# Distance to the site's neighbours and change in volume per atom for point defects in crystals that contain nitrogen

Set: 9 point defects in crystals that contain nitrogen. Quantities: distance to the site's neighbours and change in volume per atom. Source: PET-OMAD-S calculations in UPET 0.3.1.

| crystal | crystal structure | defect | mean distance to neighbours (Å) | change in volume (%) |
|---|---|---|---|---|
| TaWCN | Pmm2 | 25% Si | 2.3569 | 6.469 |
| TaNb2N3 | Pmn2_1 | 8.33% S | 2.3344 | 3.733 |
| Ga2AsN | R3m | Sb-doped, cell of 28 atoms | 2.5121 | 1.997 |
| Ti2GaN | P6_3/mmc | Sn-doped, cell of 32 atoms | 2.8992 | 1.226 |
| Hf4CN3 | C2/m | 25% Zr | 2.2930 | 0.918 |
| Hf2Nb2PC2N | I4/mmm | B-doped, cell of 32 atoms | 2.2544 | 0.864 |
| ZrTiN2 | P4/mmm | 12.5% O | 2.3031 | 0.555 |
| InAlN2 | Cm | 16.7% Si | 1.8057 | −1.114 |
| Ga2InN3 | Cmc2_1 | 12.5% Si | 1.8033 | −1.674 |

In most cases, where the change in volume per atom is larger, the distance to the site's neighbours is larger. The trend fails for TaWCN with 25% Si against Sn-doped Ti2GaN. Change in volume per atom: 6.469 % and 1.226 %. Distance to the site's neighbours: 2.3569 Å and 2.8992 Å. The distance to the site's neighbours of TaWCN with 25% Si is smaller despite the larger change in volume per atom. The distance to the site's neighbours is largest for Sn-doped Ti2GaN and smallest for Ga2InN3 with 12.5% Si. The two values are 2.8992 Å and 1.8033 Å.